Density of states near the Fermi level, elastic constant C12 and minimum optical phonon frequency of crystals of three elements

Using vdW-DF-cx in SIESTA, we calculated the density of states near the Fermi level, elastic constant C12 and minimum optical phonon frequency of 11 crystals of three elements, and the results are listed below.

```
crystal         structure  DOS within 0.2 eV of the Fermi level (states/eV per atom)  C12 (GPa)  min. optical phonon at Γ (cm⁻¹)
GeSnPb2             P-4m2                                                      0.210      20.91                             18.4
LiMgAl       half-Heusler                                                      0.501      25.37                            197.7
Pb4Bi2O            I4/mmm                                                      0.233      30.78                            -88.0
LiMgCd       half-Heusler                                                      0.495      32.48                            145.1
CsNbSe3  cubic perovskite                                                      0.473      33.37                             57.4
Cu2AsF              P-4m2                                                      0.242      47.86                             53.3
LiLuCu2           Heusler                                                      0.673      70.52                            107.3
LaAuO3   cubic perovskite                                                      0.152      91.53                           -135.8
HfMoN2              P-6m2                                                      0.627     201.34                            104.5
HfWN2               P-6m2                                                      0.303     203.90                            103.1
Ta2VC3                P-6                                                      0.487     231.15                            115.3
```

At the top end of the minimum optical phonon frequency range sits LiMgAl with 197.7 cm⁻¹, and at the bottom end sits LaAuO3 with -135.8 cm⁻¹. In most cases, the crystals with a higher minimum optical phonon frequency also show a higher density of states near the Fermi level. Exceptions exist. For LiMgAl, the minimum optical phonon frequency is 197.7 cm⁻¹ and the density of states near the Fermi level 0.501 states/eV per atom, for LiLuCu2 they are 107.3 cm⁻¹ and 0.673 states/eV per atom, so the minimum optical phonon frequency of LiMgAl is higher while its density of states near the Fermi level is lower. Splitting the table, the 3 entries that contain lithium come out at a mean minimum optical phonon frequency of 150.0 cm⁻¹, compared with 28.5 cm⁻¹ for the remainder. Any negative entry among the phonon frequencies below marks an imaginary frequency, which tells us this form of the structure is not stable.